For 10 crystals that contain cadmium we calculated the density and mean nearest-neighbour distance with PET-OMAD-S+D3(BJ), using UPET, and collected the results in the table below. Keep in mind that the mean atomic mass is fixed by the formula alone and is not a calculated result.

```json
[
  {"crystal": "ZnCdTe2 (P-4m2)", "density (g/cm³)": 6.020, "mean atomic mass (u)": 108.2, "mean nearest-neighbour distance (Å)": 2.65},
  {"crystal": "Cd2TeSe (P3m1)", "density (g/cm³)": 5.963, "mean atomic mass (u)": 107.8, "mean nearest-neighbour distance (Å)": 2.65},
  {"crystal": "Mg2Cd2Te3Se (C2)", "density (g/cm³)": 4.955, "mean atomic mass (u)": 91.9, "mean nearest-neighbour distance (Å)": 2.64},
  {"crystal": "Cd4Se3S (P-43m)", "density (g/cm³)": 5.648, "mean atomic mass (u)": 89.8, "mean nearest-neighbour distance (Å)": 2.55},
  {"crystal": "ZnCdHgS3 (Imm2)", "density (g/cm³)": 5.900, "mean atomic mass (u)": 79.1, "mean nearest-neighbour distance (Å)": 2.41},
  {"crystal": "CdS (R3m)", "density (g/cm³)": 4.991, "mean atomic mass (u)": 72.2, "mean nearest-neighbour distance (Å)": 2.50},
  {"crystal": "ZnCdSeS (Pm)", "density (g/cm³)": 5.277, "mean atomic mass (u)": 72.2, "mean nearest-neighbour distance (Å)": 2.39},
  {"crystal": "MgCd5S6 (P3m1)", "density (g/cm³)": 4.551, "mean atomic mass (u)": 64.9, "mean nearest-neighbour distance (Å)": 2.48},
  {"crystal": "CdZnS2 (P-4m2)", "density (g/cm³)": 4.734, "mean atomic mass (u)": 60.5, "mean nearest-neighbour distance (Å)": 2.36},
  {"crystal": "CdMoTeO6 (P-42_1m)", "density (g/cm³)": 5.917, "mean atomic mass (u)": 48.0, "mean nearest-neighbour distance (Å)": 1.89}
]
```

Across the table, a larger mean nearest-neighbour distance tends to go with a higher mean atomic mass. Compare CdS with ZnCdHgS3. Although CdS has the larger mean nearest-neighbour distance (2.50 Å, against 2.41 Å), its mean atomic mass of 72.2 u is lower than the 79.1 u of ZnCdHgS3.